Calculated Young's modulus and volume per atom for crystals that contain titanium

The table below lists 18 crystals that contain titanium with their Young's modulus and volume per atom, all of them calculated with PET-OMAD-S in UPET 0.3.1.

\begin{tabular}{lrrr}
\hline
crystal & structure & Young's modulus (GPa) & volume per atom (Å³) \\
\hline
Ti2VCN2 & I4mm & 414.00 & 9.181 \\
Zr2HfTiN4 & Imma & 352.46 & 11.148 \\
Ti2Al3C4 & P6\_3/mmc & 342.10 & 10.668 \\
Zr2Hf3TiC3N3 & P31m & 339.97 & 11.653 \\
TiMoN & Pmn2\_1 & 310.11 & 11.728 \\
HfTi3N2 & Amm2 & 303.66 & 12.802 \\
TiRu & CsCl type & 265.00 & 14.105 \\
Ti2NbRu3 & Cmmm & 226.85 & 14.603 \\
TiNbSi4 & Amm2 & 224.07 & 14.248 \\
TiRe & CsCl type & 195.58 & 14.654 \\
TiB & rock salt & 173.93 & 11.312 \\
TiTaGe2 & Pmm2 & 170.29 & 15.969 \\
Ti6ZnSn & P-6m2 & 163.77 & 16.558 \\
TiTaSiC & R3m & 148.40 & 13.208 \\
TiWO5 & Pmn2\_1 & 139.10 & 13.073 \\
ZrTi3O8 & C222 & 127.63 & 12.016 \\
Ti3SiGe2 & P6\_3/mmc & 124.07 & 16.723 \\
TiZnAg2 & Heusler & 89.30 & 15.689 \\
\hline
\end{tabular}

- If you sort by Young's modulus, the volumes per atom tend to drop as you go, so a higher Young's modulus mostly goes with a smaller volume per atom.
- An exception is Ti2NbRu3: its Young's modulus is higher than that of ZrTi3O8 (226.85 GPa against 127.63 GPa), yet its volume per atom is larger (14.603 Å³ against 12.016 Å³).
- If you run down the column, Ti2VCN2 has the highest Young's modulus at 414.00 GPa, and TiZnAg2 has the lowest at 89.30 GPa.
- Of the crystals here, 5 contain nitrogen. Their mean Young's modulus is 344.04 GPa, against 183.85 GPa for the others.